# Computed formation energy and band gap for crystals that contain tellurium

Below are 9 crystals that contain tellurium. Their formation energy and band gap were calculated with PBE. The program was VASP 6.6.1. The mean atomic mass was not calculated. It is taken from the formula.

| crystal | formation energy (eV/atom) | band gap (eV) | mean atomic mass (u) |
|---|---|---|---|
| K2ZnTe2 (Ibam) | −0.8754 | 2.050 | 79.76 |
| Y4TeSeO4 (Cmmm) | −3.0270 | 1.599 | 62.62 |
| ZnCd6Te6Se (Cm) | −0.4762 | 0.543 | 113.17 |
| Zr12MnNiTe4 (P-62m) | −0.5554 | 0.000 | 95.48 |
| CdHg6Te5Se2 (R3m) | −0.2054 | 0.000 | 150.85 |
| In3Te2S (P-3m1) | −0.3056 | 0.000 | 105.29 |
| Ge2Sn2TeO (P4mm) | −0.0211 | 0.000 | 87.71 |
| Ru3Te5Se (Cm) | −0.2104 | 0.000 | 113.35 |
| GaCuTeS (Pm) | −0.1733 | 0.000 | 73.23 |

As a rule, a larger band gap goes with a lower formation energy in this table. Not every pair follows the trend. For K2ZnTe2, the band gap is 2.050 eV and the formation energy is −0.8754 eV/atom. For Y4TeSeO4, they are 1.599 eV and −3.0270 eV/atom. So K2ZnTe2 has the larger band gap but the higher formation energy. The highest formation energy in the table belongs to Ge2Sn2TeO, at −0.0211 eV/atom. The lowest belongs to Y4TeSeO4, at −3.0270 eV/atom.

These calculations do not settle whether each crystal can be made. Several may exist only on paper.